### Crystals that contain gallium: band gaps

Here we list 8 crystals that contain gallium together with their band gaps. The values are results of PBE calculations that we run in SIESTA. A relaxation with LDA provides the crystal structures for these calculations. Unlike the other values, the mean atomic mass follows directly from the formula.

| crystal | structure | band gap (eV) | mean atomic mass (u) |
|---|---|---|---|
| GaB2AsN2 | P3m1 | 0.0 | 32.4 |
| TiGaO3 | R3c | 0.0 | 33.1 |
| GaIn2N3 | P3m1 | 0.2 | 56.9 |
| Sr2NbGaO6 | P4/mmm | 0.8 | 43.4 |
| Ga2In2N3F3 | R3 | 0.9 | 46.8 |
| AlGa4As3P2 | R3m | 1.2 | 59.3 |
| La2GaInO6 | R-3 | 3.7 | 55.8 |
| Sc3GaO6 | R3 | 4.4 | 30.1 |

On average, the band gap comes to 0.4 eV for the 3 crystals that contain nitrogen and to 2.0 eV for the rest. In this table, band gap and mean atomic mass show no clear relation.